The table lists density and density of states at the Fermi level for 9 crystals that contain niobium. All values were calculated at the PBE level with GPAW.

```
crystal    structure  density (g/cm³)  DOS at the Fermi level (states/eV per atom)
NbAlW          P-6m2             10.0                                         0.68
NbGe2           Cmcm              7.8                                         0.54
NbSiC2        P6_3mc              4.8                                         0.44
NbGe2           Fddd              8.0                                         0.43
NbSi2           Fddd              5.6                                         0.32
Ta2NbC3        P-3m1             12.1                                         0.29
Zr3NbC4        Pm-3m              6.9                                         0.22
Ba2TiNbO6     P4/mmm              6.3                                         0.21
NbN          WC type              8.2                                         0.12
```

In these crystals, density and density of states at the Fermi level do not appear to be related in any clear way.